Below you'll find the mean nearest-neighbour distance and maximum zone-centre phonon frequency without LO shift of 15 crystals with the rock-salt structure. Everything was calculated in GPAW at the LDA level.

| crystal | mean nearest-neighbour distance (Å) | max. phonon at Γ, no LO shift (cm⁻¹) |
|---|---|---|
| ZnSe | 2.60 | 90.8 |
| CdTe | 2.96 | 91.5 |
| SnAs | 2.83 | 97.4 |
| SrSe | 3.07 | 143.9 |
| TaO | 2.20 | 181.3 |
| YN | 2.40 | 189.8 |
| AlAs | 2.61 | 195.4 |
| ZrAs | 2.68 | 246.6 |
| NbGe | 2.58 | 271.4 |
| TiGe | 2.54 | 309.6 |
| ZrC | 2.32 | 446.1 |
| AlN | 2.01 | 479.1 |
| CrC | 2.00 | 491.0 |
| TiN | 2.09 | 551.9 |
| TaC | 2.20 | 569.0 |

Mean nearest-neighbour distance and maximum zone-centre phonon frequency without LO shift mostly pull in opposite directions in this table. It doesn't hold for NbGe compared with TaO. Its mean nearest-neighbour distance is larger (2.58 Å against 2.20 Å), yet its maximum zone-centre phonon frequency without LO shift, at 271.4 cm⁻¹, is higher than that of TaO, at 181.3 cm⁻¹. SrSe and ZnSe don't follow it either: SrSe has the larger mean nearest-neighbour distance, 3.07 Å to 2.60 Å for ZnSe, but a maximum zone-centre phonon frequency without LO shift of 143.9 cm⁻¹, which is higher than the 90.8 cm⁻¹ of ZnSe. SrSe has the largest mean nearest-neighbour distance here, 3.07 Å. At the other end is CrC, with 2.00 Å.